Transverse speed of sound and lattice parameter c across crystals of space group P31m that contain arsenic

The table below lists transverse speed of sound and lattice parameter c for 11 crystals of space group P31m that contain arsenic. All values were calculated with PET-OMAD-S in UPET.

```
crystal        transverse speed of sound (km/s)  c (Å)
Sr3Zn6Sb5As                                1.66  7.545
GaIn5As6                                   2.14  6.982
Al6As2PN3                                  3.31  5.889
In6Sb3AsP2                                 1.97  7.266
Ga6As5N                                    2.72  6.340
Al6AsP2N3                                  3.86  5.842
In6Sb3As2P                                 1.91  7.300
AlGa2In3As6                                2.37  6.855
Al3Ga3As5N                                 2.99  6.310
Sr3Zn6Sb3AsP2                              1.99  7.388
Al6As5N                                    3.31  6.296
```

The transverse speed of sound of Al6AsP2N3 is the highest here, 3.86 km/s. The transverse speed of sound of Sr3Zn6Sb5As is the lowest, 1.66 km/s. Transverse speed of sound and lattice parameter c mostly move in opposite directions. Where the transverse speed of sound is higher, the lattice parameter c is usually smaller. Sr3Zn6Sb3AsP2 and In6Sb3AsP2 go against this. Sr3Zn6Sb3AsP2 has the higher transverse speed of sound, 1.99 km/s against 1.97 km/s. Yet its lattice parameter c is larger, 7.388 Å against 7.266 Å. Averaged over the 5 crystals that contain nitrogen, the transverse speed of sound is 3.24 km/s. For the rest it is 2.01 km/s. These results do not tell us which of the crystals can be made. Some have never been made and exist only on paper.